I ran PBE calculations in VASP 6.6.1 for 13 crystals of space group P4/mmm that contain copper, and the table below gives the minimum optical phonon frequency, maximum zone-centre phonon frequency without LO shift and volume per atom that came out of them.

| crystal | min. optical phonon at Γ (cm⁻¹) | max. phonon at Γ, no LO shift (cm⁻¹) | volume per atom (Å³) |
|---|---|---|---|
| NiCu | 186.6 | 269.60 | 11.4 |
| CuRu | 152.7 | 241.59 | 13.1 |
| CuIr | 158.9 | 237.96 | 13.4 |
| GaCu | 109.3 | 172.89 | 14.1 |
| TaCu | 155.7 | 206.36 | 15.2 |
| Al4NiCu | 98.7 | 359.33 | 15.8 |
| Al4CuPt | 72.3 | 331.50 | 17.1 |
| Mg2CuAg | 100.6 | 260.04 | 17.1 |
| Zr2CuOs | 116.6 | 238.83 | 17.6 |
| InCu | 102.2 | 133.65 | 17.9 |
| Al4CuAg | 88.7 | 317.10 | 17.9 |
| LiCuI2 | -53.4 | 183.04 | 25.0 |
| La2AlCu | 74.6 | 212.87 | 26.0 |

The largest volume per atom belongs to La2AlCu and the smallest volume per atom belongs to NiCu, with values of 26.0 Å³ and 11.4 Å³. The minimum optical phonon frequency tends to move opposite to the volume per atom, in the sense that crystals whose volume per atom is larger mostly have a lower minimum optical phonon frequency. An example that does not follow the pattern is Zr2CuOs, whose volume per atom of 17.6 Å³ exceeds the 15.8 Å³ of Al4NiCu, while the minimum optical phonon frequency of Zr2CuOs (116.6 cm⁻¹) is higher than that of Al4NiCu (98.7 cm⁻¹). PBE usually gives volumes slightly larger than measured, and so densities that are slightly too low. The table lists the phonon frequencies, and any that are negative are really imaginary. That is the sign that the structure is not stable in this particular form.